### Crystals that contain caesium and their maximum zone-centre phonon frequency without LO shift and band gap

The maximum zone-centre phonon frequency without LO shift and band gap shown here for 8 crystals that contain caesium were not measured but calculated, with PBE as implemented in GPAW.

```
crystal             max. phonon at Γ, no LO shift (cm⁻¹)  band gap (eV)
Cs2NaYF6 (Fm-3m)                                   446.9            6.9
Cs2LiYCl6 (Fm-3m)                                  267.9            5.0
CsBr (CsCl type)                                    55.3            4.2
CsLiBrCl (R3m)                                     234.2            4.2
CsRbH2 (R-3m)                                      688.1            2.5
Cs2PdC2 (P-3m1)                                   1810.7            1.7
Cs3NbAl2C3 (P-62m)                                 658.4            0.0
CsRb (P4/mmm)                                       43.0            0.0
```

The band gap did not follow the maximum zone-centre phonon frequency without LO shift in any recognizable way among these crystals.